Calculated maximum gap near the Fermi level and maximum atomic spin moment for point defects in crystals that contain oxygen

This table covers 8 point defects in crystals that contain oxygen. Their maximum gap near the Fermi level and maximum atomic spin moment were calculated in the unnamed code at the HSE06 level. Before these calculations, the crystal structures were relaxed with PBE.

| crystal | crystal structure | defect | max. gap near the Fermi level (eV) | max. spin moment of an atom (μB) |
|---|---|---|---|---|
| ScGa3O6 | Cm | Ga vacancy (site 1 of 3), cell of 29 atoms | 1.98 | 0.78 |
| Zr3TiO8 | I-42m | Nb-doped, cell of 48 atoms | 3.28 | 0.45 |
| ScAlMgO4 | R3m | Zn-doped, cell of 28 atoms | 4.63 | 0.33 |
| NbBiO4 | Pnna | Cl-doped, cell of 48 atoms | 3.27 | 0.22 |
| ScB3O6 | C2 | Pb-doped, cell of 40 atoms | 3.74 | 0.17 |
| Sc2O3 | R-3c | 6.25% Pb | 2.56 | 0.16 |
| SrTiO3 | R3m | Bi-doped, cell of 35 atoms | 1.59 | 0.14 |
| TiO2 | Pbca | Sb-doped, cell of 48 atoms | 3.53 | 0.12 |

Of all entries, Zn-doped ScAlMgO4 has the largest maximum gap near the Fermi level, at 4.63 eV, and Bi-doped SrTiO3 the smallest, at 1.59 eV. Comparing maximum gap near the Fermi level with maximum atomic spin moment across the table reveals no clear pattern.